Listed here are the mean nearest-neighbour distance and band gap of 7 crystals with the half-Heusler structure that contain tellurium, as obtained from PBEsol calculations run in Quantum ESPRESSO.

```
crystal,mean nearest-neighbour distance (Å),band gap (eV)
MnCoTe,2.5080,0.0
ScRhTe,2.7023,0.5
LiAgTe,2.8160,0.7
TiRuTe,2.6317,0.7
ZrRuTe,2.7085,1.0
CsKTe,3.6704,1.9
RbKTe,3.5761,2.0
```

On the whole, a larger band gap goes together with a larger mean nearest-neighbour distance in this table. Compare TiRuTe with ScRhTe. The band gap of TiRuTe is larger (0.7 eV against 0.5 eV), while its mean nearest-neighbour distance is smaller (2.6317 Å against 2.7023 Å), contrary to the tendency. The largest mean nearest-neighbour distance in the table belongs to CsKTe, at 3.6704 Å. The smallest belongs to MnCoTe, at 2.5080 Å.

A band gap from PBEsol is usually an underestimate of the measured one.